Calculated formation energy, density of states near the Fermi level and mean nearest-neighbour distance for crystals that contain silicon

We now look at 7 crystals that contain silicon. Their formation energy, density of states near the Fermi level and mean nearest-neighbour distance, as given below, come from PBEsol calculations carried out in SIESTA 5.4.2.

```
crystal                formation energy (eV/atom)  DOS within 0.2 eV of the Fermi level (states/eV per atom)  mean nearest-neighbour distance (Å)
VRuSi (half-Heusler)                      −0.2249                                                        1.5                                2.458
CoPdSi (half-Heusler)                     −0.3661                                                        0.6                                2.359
NiPdSi (half-Heusler)                     −0.4429                                                        0.6                                2.372
V2NiPt3Si2 (Pm)                           −0.5203                                                        0.7                                2.392
TiPdSi2 (Pmc2_1)                          −0.5477                                                        0.4                                2.450
MoSi2 (I4/mmm)                            −0.6001                                                        0.1                                2.590
HfSi2 (Fddd)                              −0.6367                                                        0.3                                2.624
```

There is a general tendency for the density of states near the Fermi level to be higher in crystals whose formation energy is higher. Compare CoPdSi with V2NiPt3Si2. Although the formation energy of CoPdSi (−0.3661 eV/atom) is higher than that of V2NiPt3Si2 (−0.5203 eV/atom), the density of states near the Fermi level of CoPdSi (0.6 states/eV per atom) is lower than that of V2NiPt3Si2 (0.7 states/eV per atom). The highest formation energy in the table belongs to VRuSi (−0.2249 eV/atom). The lowest formation energy belongs to HfSi2 (−0.6367 eV/atom).